Listed below are 10 crystals that contain copper with their density and mean nearest-neighbour distance, as calculated with PBEsol in VASP 6.6.1.

```
crystal      structure  density (g/cm³)  mean nearest-neighbour distance (Å)
Zn4Cu2AuRh        Pmmm             10.7                                 2.59
CoCuSn2          P-3m1              8.6                                 2.55
CuIr         NiAs type             16.3                                 2.62
CdCu2         P6_3/mmc              9.4                                 2.58
Cu2NCl           P-6m2              4.7                                 2.01
Al5Cu4Pt3         Cmm2              9.6                                 2.44
Al4Cu4PdSn          Cm              6.6                                 2.48
TiCu2PbO4        I-4m2              7.3                                 2.07
Cu5AuBr6          P3m1              6.1                                 2.41
CsRb3CuIrC4       P3m1              4.4                                 2.17
```

The largest mean nearest-neighbour distance was calculated for CuIr, at 2.62 Å, and the smallest mean nearest-neighbour distance for Cu2NCl, at 2.01 Å. The crystals with the higher density generally also had the larger mean nearest-neighbour distance. Compared with CoCuSn2, Al5Cu4Pt3 had a higher density, 9.6 g/cm³ against 8.6 g/cm³, but a smaller mean nearest-neighbour distance, 2.44 Å against 2.55 Å, contrary to the tendency.